# Calculated elastic constant C12, mean nearest-neighbour distance and elastic constant C13 of crystals of four elements

For 11 crystals of four elements, the elastic constant C12, mean nearest-neighbour distance and elastic constant C13 given here were obtained from SevenNet-l3i5 calculations carried out with SevenNet.

```json
[
  {"crystal": "AlGaSbP (R3m)", "C12 (GPa)": 31, "mean nearest-neighbour distance (Å)": 2.47, "C13 (GPa)": 37},
  {"crystal": "CdHg2PbSe4 (P3m1)", "C12 (GPa)": 31, "mean nearest-neighbour distance (Å)": 2.74, "C13 (GPa)": 29},
  {"crystal": "AlGa2In2P5 (R3m)", "C12 (GPa)": 35, "mean nearest-neighbour distance (Å)": 2.41, "C13 (GPa)": 33},
  {"crystal": "Mn3ZnCd2Te6 (P312)", "C12 (GPa)": 49, "mean nearest-neighbour distance (Å)": 2.93, "C13 (GPa)": 34},
  {"crystal": "Ti3Al2Mo3C4 (P3m1)", "C12 (GPa)": 126, "mean nearest-neighbour distance (Å)": 2.22, "C13 (GPa)": 142},
  {"crystal": "Sc2CuSiN4 (P-6m2)", "C12 (GPa)": 142, "mean nearest-neighbour distance (Å)": 1.93, "C13 (GPa)": 130},
  {"crystal": "CrInFeCu (P4mm)", "C12 (GPa)": 144, "mean nearest-neighbour distance (Å)": 2.55, "C13 (GPa)": 125},
  {"crystal": "TiTaAl5Co (P4/mmm)", "C12 (GPa)": 150, "mean nearest-neighbour distance (Å)": 2.71, "C13 (GPa)": 87},
  {"crystal": "CoNi3Pt2Si6 (P4mm)", "C12 (GPa)": 159, "mean nearest-neighbour distance (Å)": 2.38, "C13 (GPa)": 142},
  {"crystal": "VPbSeO2 (P4/mmm)", "C12 (GPa)": 164, "mean nearest-neighbour distance (Å)": 2.26, "C13 (GPa)": 43},
  {"crystal": "TiAlCo8W2 (P3m1)", "C12 (GPa)": 169, "mean nearest-neighbour distance (Å)": 2.44, "C13 (GPa)": 159}
]
```

A mean elastic constant C12 of 159 GPa is found for the 3 crystals that contain cobalt, against 90 GPa for all other entries. The elastic constant C12 and the elastic constant C13 tend to rise together: where the elastic constant C12 is higher, the elastic constant C13 is mostly higher too. The tendency does not hold for every pair. VPbSeO2 has the higher elastic constant C12 (164 GPa against 126 GPa for Ti3Al2Mo3C4), yet its elastic constant C13 of 43 GPa is lower than that of Ti3Al2Mo3C4, at 142 GPa.